Crystals that contain cobalt and their calculated density, mean nearest-neighbour distance and formation energy

The following table holds calculated values. It gives the density, mean nearest-neighbour distance and formation energy for 9 crystals that contain cobalt. The calculations used PBE in VASP 6.6.1.

| crystal | density (g/cm³) | mean nearest-neighbour distance (Å) | formation energy (eV/atom) |
|---|---|---|---|
| CoNi7Si4 (P-3m1) | 7.35 | 2.334 | -0.490 |
| CoCuGe2O6 (R3) | 5.93 | 1.923 | -1.176 |
| TaNb3Co12 (P4/mmm) | 10.12 | 2.566 | -0.192 |
| Mn3CoN (R3m) | 7.25 | 1.794 | 0.216 |
| Li8CoSe6 (P6_3cm) | 3.14 | 2.482 | -0.942 |
| Mn3Co2Ni (P-3m1) | 7.89 | 2.488 | -0.036 |
| Al4CoNi2Pt (P4mm) | 7.86 | 2.518 | -0.710 |
| Fe2CoPd (P2/m) | 9.06 | 2.612 | 0.071 |
| CoNiSi4 (Pmmn) | 4.90 | 2.311 | -0.445 |

Where the density is higher, the mean nearest-neighbour distance is usually larger too. Compare Mn3CoN with Li8CoSe6. The density is higher for Mn3CoN (7.25 g/cm³ against 3.14 g/cm³). The mean nearest-neighbour distance is smaller for Mn3CoN (1.794 Å against 2.482 Å). This runs against the tendency.